### Table of band gaps for crystals that contain germanium

We calculate the band gaps of 9 crystals that contain germanium with rSCAN in VASP, and the table below gives the results. All structures have already been relaxed with PBEsol, and we use them as they are. The formula alone gives the mean atomic mass, so this column is not a calculated result.

| crystal | structure | mean atomic mass (u) | band gap (eV) |
|---|---|---|---|
| Si3GeO8 | Pmmm | 23.74 | 4.699 |
| CaLiGeHO4 | P2_1 | 23.08 | 4.548 |
| Ge3N4 | I-43d | 39.13 | 2.280 |
| TiGe2SnO6 | P4/mmm | 40.78 | 1.877 |
| TiGeO4 | Cmmm | 30.75 | 1.701 |
| Si3Ge | P-4m2 | 39.22 | 0.547 |
| Zn3Pd3GeSn | Pm | 88.34 | 0.000 |
| Ge2SnPb | P-4m2 | 117.79 | 0.000 |
| Si3Ge2SnC2 | P3m1 | 46.53 | 0.000 |

- Among the crystals that contain oxygen, 4 in all, the mean band gap is 3.206 eV. For the rest it is 0.565 eV.
- The mean atomic mass tends to fall as the band gap rises: where the band gap is larger, the mean atomic mass is mostly lower.
- Si3GeO8 and CaLiGeHO4 go against this tendency. The band gap of Si3GeO8 is larger (4.699 eV against 4.548 eV), yet its mean atomic mass is higher (23.74 u against 23.08 u).